Here you find 9 crystals of two elements, each with its elastic constant C33, volume per atom and product of resistivity and mean free path. These numbers come from PBEsol calculations run in VASP 6.6.1.

```
crystal  structure  C33 (GPa)  volume per atom (Å³)  resistivity × mean free path (×10⁻¹⁶ Ω m²)
SrGe4       I4/mmm      56.34                22.247                                      11.501
Ti3Ni2       P-3m1     181.10                14.801                                      10.407
TiAl3       I4/mmm     226.96                15.571                                      14.486
Ru2Ge3      I4/mmm     268.24                14.306                                      11.516
TaNb2       I4/mmm     283.34                17.523                                       4.514
AuPt          R-3m     310.90                15.924                                       8.125
AlNi       WC type     334.97                12.186                                       9.967
Pt5Mo        P-62m     452.18                14.996                                       9.468
NiRu2        P-62m     547.70                12.448                                       6.927
```

The elastic constant C33 and the product of resistivity and mean free path tend to move in opposite directions: where the elastic constant C33 is higher, the product of resistivity and mean free path is usually smaller. This does not hold for Pt5Mo and TaNb2. The elastic constant C33 of Pt5Mo is higher (452.18 GPa against 283.34 GPa), but its product of resistivity and mean free path of 9.468 ×10⁻¹⁶ Ω m² is larger than the 4.514 ×10⁻¹⁶ Ω m² of TaNb2. Looking at the elastic constant C33 column, the values range from 56.34 GPa for SrGe4 up to 547.70 GPa for NiRu2.